Poisson's ratio, longitudinal speed of sound, transverse speed of sound and bulk modulus of crystals of space group P4/mmm from calculation

The table below lists the Poisson's ratio, longitudinal speed of sound, transverse speed of sound and bulk modulus of 10 crystals of space group P4/mmm, calculated at the LDA level with GPAW.

| crystal | Poisson's ratio | longitudinal speed of sound (km/s) | transverse speed of sound (km/s) | bulk modulus (GPa) |
|---|---|---|---|---|
| TiTaCN | 0.2265 | 7.78 | 4.623 | 338 |
| TiTaC2 | 0.2042 | 7.93 | 4.837 | 325 |
| HfTaC2 | 0.2054 | 6.64 | 4.042 | 314 |
| NbIr | 0.3212 | 5.40 | 2.772 | 295 |
| Al2CuRh | 0.3142 | 6.20 | 3.229 | 176 |
| Ca2ZrPbO6 | 0.3063 | 6.69 | 3.538 | 162 |
| Sr2ZrPbO6 | 0.2826 | 6.30 | 3.469 | 160 |
| Ba2ZrPbO6 | 0.2634 | 5.99 | 3.396 | 156 |
| LaPdPb2 | 0.3446 | 3.23 | 1.571 | 80 |
| RbMg4As2P | 0.2533 | 4.30 | 2.470 | 33 |

Across the table, the longitudinal speed of sound generally follows the transverse speed of sound: where the transverse speed of sound is higher, the longitudinal speed of sound is usually higher too. For HfTaC2 and Ca2ZrPbO6 the tendency does not hold. With 4.042 km/s, the transverse speed of sound of HfTaC2 is higher than the 3.538 km/s of Ca2ZrPbO6, yet its longitudinal speed of sound, 6.64 km/s, is lower than 6.69 km/s. The series Ca2ZrPbO6 6.69 km/s, Sr2ZrPbO6 6.30 km/s, Ba2ZrPbO6 5.99 km/s shows a longitudinal speed of sound that decreases with every step down the group of the changing element. These calculations do not establish that all of the crystals can be made. Some of them exist only on paper.